## Crystals that contain cadmium compared by effective hole mass and volume per atom

We start from 9 crystals that contain cadmium. For each of them the table gives the effective hole mass and volume per atom, calculated at the PBE+D3(BJ) level with VASP.

<table>
<tr><th>crystal</th><th>structure</th><th>hole mass (mₑ)</th><th>volume per atom (Å³)</th></tr>
<tr><td>Rb2CdI3Cl</td><td>Immm</td><td>1.371</td><td>40.449</td></tr>
<tr><td>CdPbI4</td><td>R-3m</td><td>0.908</td><td>38.413</td></tr>
<tr><td>ZnCdTe2</td><td>P-4m2</td><td>0.167</td><td>31.323</td></tr>
<tr><td>Cd3Bi2S2Cl8</td><td>C2/m</td><td>1.765</td><td>26.105</td></tr>
<tr><td>CdSnO2</td><td>P4/nmm</td><td>0.800</td><td>16.232</td></tr>
<tr><td>Zn2CdSnO4</td><td>Imm2</td><td>0.374</td><td>15.755</td></tr>
<tr><td>In2Cd2O5</td><td>P-3m1</td><td>1.635</td><td>13.560</td></tr>
<tr><td>Mg3CdO4</td><td>P-43m</td><td>1.488</td><td>12.935</td></tr>
<tr><td>CdPtH6</td><td>R-3m</td><td>1.138</td><td>10.682</td></tr>
</table>

The volume per atom is largest for Rb2CdI3Cl, at 40.449 Å³, and smallest for CdPtH6, at 10.682 Å³. We looked for a link between the effective hole mass and the volume per atom in this table and found none that is clear. Split the table into the 4 crystals that contain oxygen and the rest. The mean volume per atom is 14.620 Å³ in the first group and 29.394 Å³ in the second.